Computed gap between filled and empty levels, maximum atomic spin moment and defect formation energy for point defects in crystals that contain zinc

For 7 point defects in crystals that contain zinc I computed the gap between filled and empty levels, maximum atomic spin moment and defect formation energy with PBE. The calculations were carried out in SIESTA, and the table summarizes the results.

```
crystal    crystal structure                                      defect  gap between filled and empty levels (eV)  max. spin moment of an atom (μB)  defect formation energy (eV)
ZnCdO2                    Cm  Zn vacancy (site 3 of 3), cell of 35 atoms                                      0.00                             0.300                         5.567
Zn5Cd2O7                 R3m  Zn vacancy (site 3 of 5), cell of 41 atoms                                      0.00                             0.378                         5.699
ZnIn2O4               spinel                Zn vacancy, cell of 27 atoms                                      0.00                             0.457                         6.394
MgHf2ZnO6                 R3                Mg vacancy, cell of 39 atoms                                      0.13                             0.326                         8.049
MgZnO2                   R3m  Mg vacancy (site 2 of 2), cell of 31 atoms                                      0.00                             0.444                         8.081
Sc2ZnO4                  R3m  Sc vacancy (5-fold site), cell of 27 atoms                                      0.00                             0.410                        12.136
MgZnW2O8                  P2   W vacancy (site 2 of 2), cell of 23 atoms                                      0.00                             1.273                        16.745
```

Crystals with a larger maximum atomic spin moment tend to have a higher defect formation energy as well, although the trend is not strict. An exception is the Zn vacancy in ZnIn2O4: its maximum atomic spin moment of 0.457 μB is larger than that of the Sc vacancy in Sc2ZnO4 (0.410 μB), but its defect formation energy is lower, 6.394 eV compared with 12.136 eV.

The defects considered here carry no charge. Their energies are referenced to the pure elements, with which atoms are exchanged.